For 6 crystals of space group P3m1, density and volume per atom were calculated with PET-OMAD-S in UPET 0.3.1 and are given in the table.

| crystal | density (g/cm³) | volume per atom (Å³) |
|---|---|---|
| Ge2SnPb3 | 7.289 | 33.62 |
| InAuSe2 | 7.122 | 27.38 |
| SiGe6C | 5.058 | 19.53 |
| Al4GaInN6 | 4.565 | 11.41 |
| AlGaInP3 | 3.842 | 21.93 |
| B4PN3 | 3.396 | 7.10 |

Of the crystals listed, Ge2SnPb3 had the highest density, 7.289 g/cm³, and B4PN3 the lowest density, 3.396 g/cm³. A tendency showed between density and volume per atom: the two mostly rose together. The comparison of SiGe6C with AlGaInP3 ran the other way. With 5.058 g/cm³ against 3.842 g/cm³, SiGe6C had the higher density, yet its volume per atom of 19.53 Å³ was smaller than the 21.93 Å³ of AlGaInP3. Mean atomic mass (u) divided by volume per atom (Å³), times 1.6605, gave the density in g/cm³.